Calculated defect formation energy and maximum shift of a host atom of point defects in crystals that contain carbon

Listed below are 13 point defects in crystals that contain carbon with their defect formation energy and maximum shift of a host atom, calculated in SevenNet at the SevenNet-l3i5+D3(BJ) level.

\begin{tabular}{lrrrr}
\hline
crystal & crystal structure & defect & defect formation energy (eV) & max. shift of a host atom (Å) \\
\hline
Si5SnC6 & P31m & C-on-Si antisite (site 2 of 2), cell of 36 atoms & 3.7 & 0.2 \\
Si6GeC5 & P31m & Ge-on-C antisite (site 1 of 2), cell of 36 atoms & 3.5 & 0.4 \\
Al2CS & Cm & Al vacancy (4-fold site), −1.6\% biaxial strain in the (11-20) plane, cell of 31 atoms & 4.3 & 0.5 \\
Si4SnC5 & I-4 & Sn-on-Si antisite, cell of 30 atoms & 2.8 & 0.2 \\
ZrSnC2 & P3m1 & C vacancy (site 4 of 8), cell of 47 atoms & 1.4 & 0.1 \\
SiC & I-4m2 & C vacancy, +1\% biaxial strain in the (001) plane, cell of 31 atoms & 2.2 & 0.1 \\
HfSiC2 & R3m & F interstitial, cell of 29 atoms & -2.1 & 0.1 \\
Be3CS & P3m1 & O interstitial, −1.2\% biaxial strain in the (0001) plane, cell of 36 atoms & -1.5 & 0.8 \\
Si3SnC4 & P3m1 & Sn vacancy, cell of 31 atoms & 3.8 & 0.3 \\
GeSiC2 & P3m1 & Si interstitial, cell of 37 atoms & 4.6 & 0.2 \\
SrC2 & I4/mmm & C vacancy, cell of 23 atoms & 3.0 & 0.6 \\
KCaCO3F & P-6m2 & Ca interstitial, cell of 29 atoms & 1.1 & 2.8 \\
Ti2Si3C5 & R3m & C vacancy (site 4 of 5), cell of 39 atoms & 0.7 & 0.3 \\
\hline
\end{tabular}

The table shows no clear relation between the maximum shift of a host atom and the defect formation energy. The defect formation energy is highest for the Si interstitial in GeSiC2, at 4.6 eV, and lowest for the F interstitial in HfSiC2, at -2.1 eV.

The energies listed are for neutral defects, taking the pure elements as the source and sink of atoms.